## Band gap, mean nearest-neighbour distance and ionisation energy computed for films that contain nitrogen

Here are 15 films that contain nitrogen with their band gap, mean nearest-neighbour distance and ionisation energy. The values were calculated with LDA, using GPAW.

| crystal | crystal structure | film | band gap (eV) | mean nearest-neighbour distance (Å) | ionisation energy (eV) |
|---|---|---|---|---|---|
| B5P3N2(110) | – | 8 Å, N at the surface | 0.395 | 1.729 | 5.25 |
| AlN(10-10) | wurtzite | 5.4 Å | 2.603 | 1.785 | 5.93 |
| NaCNO(11-20) | R3m | 3.5 Å | 4.948 | 1.443 | 6.85 |
| YN(001) | rock salt | 7.2 Å | 0.181 | 2.327 | 3.43 |
| B6AsP2N3(10-10) | P31m | 13.0 Å | 0.160 | 1.641 | 4.42 |
| SrHfN2(11-20) | R-3m | 6.6 Å | 0.937 | 2.157 | 2.97 |
| Ge2SiN4(010) | P2_1/m | 7.5 Å | 0.952 | 1.738 | 6.13 |
| CuPN2(110) | I-42d | 6.2 Å | 1.559 | 1.688 | 5.94 |
| ZnGeN2(100) | Pna2_1 | 8.1 Å | 1.123 | 1.826 | 5.76 |
| Sc2InN3(110) | I4/mmm | 6.7 Å | 1.365 | 2.178 | 4.36 |
| Al4As3N(10-10) | – | 14 Å, N at the surface | 0.959 | 2.236 | 4.94 |
| Al2PN(11-20) | P3m1 | 5.2 Å | 1.357 | 1.954 | 5.53 |
| AlInSbN(11-20) | R3m | 3.8 Å | 1.599 | 2.055 | 5.46 |
| SiGeN2O(010) | Cc | 11.2 Å | 2.440 | 1.686 | 6.87 |
| InAlN2(110) | I-42d | 8.2 Å | 0.974 | 1.900 | 5.51 |

Of the crystals in the table, SiGeN2O(010) has the highest ionisation energy (6.87 eV) and SrHfN2(11-20) the lowest ionisation energy (2.97 eV). On the whole, the mean nearest-neighbour distance goes down as the ionisation energy goes up: where the ionisation energy is higher, the mean nearest-neighbour distance is mostly smaller. The tendency does not hold for ZnGeN2(100) and B6AsP2N3(10-10). Although ZnGeN2(100) has a higher ionisation energy (5.76 eV against 4.42 eV), its mean nearest-neighbour distance (1.826 Å) is larger than that of B6AsP2N3(10-10) (1.641 Å). B6AsP2N3(10-10) and Sc2InN3(110) have nearly the same ionisation energy (4.42 eV and 4.36 eV), but their mean nearest-neighbour distance differs clearly: 1.641 Å against 2.178 Å.